This section collects the Fermi velocity, density of states near the Fermi level, mean nearest-neighbour distance and maximum zone-centre phonon frequency without LO shift of 10 crystals of two elements. Every value was obtained from LDA calculations carried out in SIESTA.

```
crystal             mean Fermi velocity (×10⁵ m/s)  DOS within 0.2 eV of the Fermi level (states/eV per atom)  mean nearest-neighbour distance (Å)  max. phonon at Γ, no LO shift (cm⁻¹)
Cu3Pd (Cu3Au type)                            6.65                                                      0.352                                2.550                                 268.7
AgAu2 (Immm)                                 12.68                                                      0.250                                2.840                                 158.8
NbW (Cmmm)                                    8.13                                                      0.572                                2.755                                 240.8
NbC (WC type)                                 3.76                                                      0.798                                2.250                                 538.2
AuPd3 (Cu3Au type)                            3.07                                                      1.194                                2.745                                 227.9
YS (rock salt)                                9.46                                                      0.417                                2.711                                 310.3
PdPt3 (Cu3Au type)                            3.16                                                      1.723                                2.742                                 219.6
CuS (NiAs type)                               4.93                                                      0.667                                2.411                                 292.1
NiSi (Pmmn)                                   5.94                                                      0.269                                2.319                                 431.8
Ta2N (CdI2 type)                              6.95                                                      0.354                                2.144                                 586.3
```

At 2.840 Å, the mean nearest-neighbour distance of AgAu2 is largest among these crystals, and at 2.144 Å, that of Ta2N is smallest. The maximum zone-centre phonon frequency without LO shift and the mean nearest-neighbour distance broadly move in opposite directions. Where the maximum zone-centre phonon frequency without LO shift is higher, the mean nearest-neighbour distance is usually smaller. The trend does not hold for every pair. For NbW the maximum zone-centre phonon frequency without LO shift is 240.8 cm⁻¹, higher than the 219.6 cm⁻¹ of PdPt3, but the mean nearest-neighbour distance of NbW is 2.755 Å, which is larger than the 2.742 Å found for PdPt3.